Point defects in crystals that contain antimony compared by maximum atomic spin moment and gap between filled and empty levels

In this section we look at 7 point defects in crystals that contain antimony, whose maximum atomic spin moment and gap between filled and empty levels were calculated with PBEsol in VASP 6.6.1 and are given in the table below. Before these calculations were made, the crystal structures had been relaxed with a different method, PBE.

```
crystal       crystal structure                                       defect  max. spin moment of an atom (μB)  gap between filled and empty levels (eV)
NaSb3F10                   P6_3                   Pb-doped, cell of 28 atoms                              0.28                                       0.4
Cs2BiSbO4                    C2                                      12.5% N                              0.27                                       0.3
Ba2BiSbCl2O4               Amm2  Cl vacancy (21-fold site), cell of 29 atoms                              0.04                                       0.3
SrSb2O6                   P-31m                 Sb vacancy, cell of 26 atoms                              0.58                                       0.3
Sb2Se3                        –                              6.25% Ge, sheet                              0.16                                       0.1
Al4SbP3                     R3m   Al vacancy (site 4 of 4), cell of 31 atoms                              0.22                                       0.0
NaLiNbSbO6                   R3                   Mo-doped, cell of 40 atoms                              0.61                                       0.0
```

In the table, Mo-doped NaLiNbSbO6 has the largest maximum atomic spin moment and the Cl vacancy in Ba2BiSbCl2O4 the smallest, with values of 0.61 μB and 0.04 μB respectively. Setting the gap between filled and empty levels beside the maximum atomic spin moment, we see no recognizable trend in the values of this table.